Calculated density and mean nearest-neighbour distance of crystals of space group P-6m2 that contain sulfur

What follows is a table of 12 crystals of space group P-6m2 that contain sulfur together with their density and mean nearest-neighbour distance. The values are not measured but calculated, using r2SCAN+rVV10 as implemented in VASP 6.6.1. Unlike the other columns, the mean atomic mass requires no calculation of this kind, since it is fixed by the formula alone.

```
crystal	mean atomic mass (u)	density (g/cm³)	mean nearest-neighbour distance (Å)
CdSnS2	73.81	4.0	2.5439
VWSe2S2	76.14	6.6	2.4489
CdPbS2	95.93	5.1	2.5785
VWS4	60.50	5.6	2.3805
MoTeS	85.20	6.6	2.5716
NbWTe2S2	99.34	7.5	2.6177
MgPbS2	73.91	4.1	2.5271
NbW2MoS8	67.75	6.1	2.4230
HfMoTe2S2	98.96	7.3	2.6795
TaSnS4	71.32	5.6	2.5341
SnTeS	92.79	5.8	2.8433
HfMoS4	67.11	5.6	2.4778
```

A tendency can be seen between the two properties, in that a larger mean nearest-neighbour distance usually comes with a higher mean atomic mass. Compare TaSnS4 and VWSe2S2. Although the mean nearest-neighbour distance of TaSnS4 is larger (2.5341 Å against 2.4489 Å), its mean atomic mass (71.32 u) is lower than the 76.14 u of VWSe2S2. Another departure occurs between SnTeS and NbWTe2S2. Here SnTeS combines the larger mean nearest-neighbour distance, 2.8433 Å as against 2.6177 Å, with a mean atomic mass of 92.79 u that is lower than that of NbWTe2S2 (99.34 u). Among these crystals the mean nearest-neighbour distance is largest for SnTeS, at 2.8433 Å, and smallest for VWS4, at 2.3805 Å.